Calculated product of resistivity and mean free path, Drude plasma energy and density of states near the Fermi level of crystals of two elements

The table lists the product of resistivity and mean free path, Drude plasma energy and density of states near the Fermi level of 7 crystals of two elements, calculated with r2SCAN in the unnamed code. These calculations start from structures relaxed with another method, PBEsol. The column for mean atomic mass is derived from the formula alone.

```
crystal	structure	resistivity × mean free path (×10⁻¹⁶ Ω m²)	Drude plasma energy (eV)	mean atomic mass (u)	DOS within 0.2 eV of the Fermi level (states/eV per atom)
RbS2	I4/mmm	18.36	2.8	50	1.08
NaAg2	cubic Laves	13.49	6.2	80	0.27
YTe	WC type	13.02	3.7	108	1.29
ScZn	Fd-3m	11.78	3.6	55	1.45
TiH2	fluorite	10.72	3.0	17	0.54
YCu5	P6/mmm	9.67	6.0	68	0.52
AgSn3	P-6m2	9.36	8.0	116	0.44
```

- As a tendency, the mean atomic mass grows with the Drude plasma energy across these crystals.
- The tendency does not hold for NaAg2 and YTe. With 6.2 eV against 3.7 eV, NaAg2 leads in Drude plasma energy, while its mean atomic mass of 80 u is lower than the 108 u of YTe.
- The highest Drude plasma energy in the table belongs to AgSn3 (8.0 eV), the lowest to RbS2 (2.8 eV).